Table of densities of states near the Fermi level for 12 crystals of two elements. The calculations were done in FLEUR with LDA (VWN)+SOC. The crystal structures were relaxed beforehand with r2SCAN. Mean atomic mass is worked out from the formula, not computed in the runs.

```
crystal            DOS within 0.2 eV of the Fermi level (states/eV per atom)  mean atomic mass (u)
MoSi2 (I4/mmm)                                                          0.09                    51
TiC (rock salt)                                                         0.15                    30
Al2Cu (Immm)                                                            0.34                    39
BaGe2 (CdI2 type)                                                       0.14                    94
PtGe (Pnma)                                                             0.27                   134
BaSi2 (CdI2 type)                                                       0.33                    64
HfC (rock salt)                                                         0.14                    95
PdGe (Pnma)                                                             0.25                    90
Hf3N2 (R-3m)                                                            0.33                   113
TiAl2 (Immm)                                                            0.98                    34
WSi2 (I4/mmm)                                                           0.09                    80
TaC (rock salt)                                                         0.32                    96
```

Knowing the mean atomic mass here doesn't tell you much about the density of states near the Fermi level.